## Maximum shift of a host atom, density of states near the Fermi level and defect formation energy for a set of molybdenum vacancies

The table lists the maximum shift of a host atom, density of states near the Fermi level and defect formation energy of 14 molybdenum vacancies. All values were calculated with PBE in the unnamed code.

| crystal | crystal structure | defect | max. shift of a host atom (Å) | DOS within 0.4 eV of the Fermi level (states/eV per atom) | defect formation energy (eV) |
|---|---|---|---|---|---|
| Cs2MoCl6 | Fm-3m | Mo vacancy, cell of 35 atoms | 0.7 | 0.8 | 6.6 |
| TaMoSe4 | – | Mo vacancy, sheet, cell of 35 atoms | 0.2 | 0.5 | 4.3 |
| NbWMo2 | Cmm2 | Mo vacancy (8-fold site), cell of 35 atoms | 0.0 | 0.6 | 3.5 |
| WMo | Cmmm | Mo vacancy, cell of 31 atoms | 0.0 | 0.6 | 3.1 |
| TiTaMo4 | Amm2 | Mo vacancy (next to 4 Mo, 2 Ta and 2 Ti), cell of 35 atoms | 0.1 | 0.8 | 3.1 |
| Ti2Mo2CN | I-4m2 | Mo vacancy, cell of 29 atoms | 0.1 | 0.6 | 2.2 |
| Al2Mo | P4/mmm | Mo vacancy, cell of 35 atoms | 0.1 | 0.5 | 1.7 |
| NbMo2CN2 | P3m1 | Mo vacancy (next to 6 N), cell of 23 atoms | 0.1 | 0.4 | 1.7 |
| VMoN2 | P6_3/mmc | Mo vacancy, cell of 31 atoms | 0.1 | 0.3 | 1.5 |
| Al5Mo | R-3c | Mo vacancy, cell of 47 atoms | 0.1 | 0.3 | 1.5 |
| MoP | WC type | Mo vacancy, cell of 35 atoms | 0.1 | 0.4 | 0.8 |
| NbMoN2 | P3m1 | Mo vacancy (site 2 of 2), cell of 31 atoms | 0.1 | 0.4 | 0.8 |
| WMo3N4 | P-3m1 | Mo vacancy (site 2 of 2), cell of 31 atoms | 0.1 | 0.4 | −0.1 |
| TaW2Mo2N5 | P-6m2 | Mo vacancy, cell of 39 atoms | 0.1 | 0.4 | −0.7 |

The density of states near the Fermi level tends to be higher in crystals whose defect formation energy is higher. Compare the Mo vacancy in VMoN2 and the Mo vacancy in WMo3N4. The defect formation energy is 1.5 eV for the Mo vacancy in VMoN2 and −0.1 eV for the Mo vacancy in WMo3N4. The density of states near the Fermi level of the Mo vacancy in VMoN2, 0.3 states/eV per atom, is nevertheless lower than that of the Mo vacancy in WMo3N4, 0.4 states/eV per atom. Of all entries, the Mo vacancy in Cs2MoCl6 has the highest defect formation energy (6.6 eV). The Mo vacancy in TaW2Mo2N5 has the lowest (−0.7 eV). We consider neutral defects only. The energies assume that atoms are exchanged with the pure elements.